Crystals of two elements and their densities of states near the Fermi level

The calculations cover 10 crystals of two elements. They were run with vdW-DF-C09 in SIESTA. The table collects the resulting densities of states near the Fermi level. Before these calculations, all structures had been relaxed with PBE+D3(BJ). The column for mean atomic mass comes from the chemical formula alone.

```
crystal	mean atomic mass (u)	DOS within 0.2 eV of the Fermi level (states/eV per atom)
HfTe2 (CdI2 type)	144.56	0.28
HfTe2 (P6_3mc)	144.56	0.30
YTe3 (Cmcm)	117.93	0.24
ZrTe2 (CdI2 type)	115.47	0.32
TiTe2 (CdI2 type)	101.02	0.46
NbSe2 (P6_3/mmc)	83.62	0.94
WS3 (ReO3 type)	70.00	0.63
NbS2 (P6_3/mmc)	52.34	0.88
NaS2 (P6_3/mmc)	29.04	0.78
NaS2 (CdI2 type)	29.04	0.79
```

NbSe2 has the highest density of states near the Fermi level here, 0.94 states/eV per atom. YTe3 has the lowest, 0.24 states/eV per atom. The density of states near the Fermi level and the mean atomic mass tend to move in opposite directions. A higher density of states near the Fermi level mostly comes with a lower mean atomic mass. An exception appears with NbSe2 and NaS2 (P6_3/mmc). Of the two, NbSe2 has the higher density of states near the Fermi level: 0.94 states/eV per atom versus 0.78 states/eV per atom. Its mean atomic mass, however, is higher: 83.62 u versus 29.04 u. The series TiTe2 0.46 states/eV per atom, ZrTe2 0.32 states/eV per atom, HfTe2 (CdI2 type) 0.28 states/eV per atom replaces one element by the next one down its group. The density of states near the Fermi level goes down every time.